Computed mean nearest-neighbour distance and lattice parameter b of crystals of space group Ima2

I ran PBEsol calculations in CP2K 2026.2 for 6 crystals of space group Ima2, and the table gives the resulting mean nearest-neighbour distance and lattice parameter b. For clarity, the mean atomic mass is derived from the formula and is not a calculated result.

```
crystal   mean nearest-neighbour distance (Å)  mean atomic mass (u)   b (Å)
CdHgSeS                                2.5784                 106.0  8.4981
TaPbP2Cl                               2.4968                  97.1  6.7945
SrTaP2Cl                               2.5096                  73.2  6.9472
TaGeP2Cl                               2.3872                  70.2  6.4646
GeSnN2                                 1.9848                  54.8  7.8387
SiO2                                   1.6266                  20.0  8.2683
```

As a rule, though not without exceptions, a larger mean nearest-neighbour distance goes together with a higher mean atomic mass in this table. An exception is SrTaP2Cl: its mean nearest-neighbour distance (2.5096 Å) is larger than that of TaPbP2Cl (2.4968 Å), yet its mean atomic mass (73.2 u) is lower than that of TaPbP2Cl (97.1 u).